The table below lists the band gaps I have calculated so far for 7 crystals of two elements, using PBEsol in FLEUR MaX-R8.1. The starting point was a set of structures relaxed earlier with PBE. Mean atomic masses follow from the formulas alone. They are not output of the calculations.

| crystal | structure | band gap (eV) | mean atomic mass (u) |
|---|---|---|---|
| Mg5Zn3 | Amm2 | 0.00 | 40 |
| MnRu3 | Pmmm | 0.00 | 90 |
| Co3Ir | P6_3/mmc | 0.00 | 92 |
| InP | R-3m | 0.36 | 73 |
| SiGe | P3m1 | 0.52 | 50 |
| CsAu | CsCl type | 1.01 | 165 |
| SiO2 | fluorite | 1.75 | 20 |

Knowing the band gap of a crystal here tells me little about its mean atomic mass.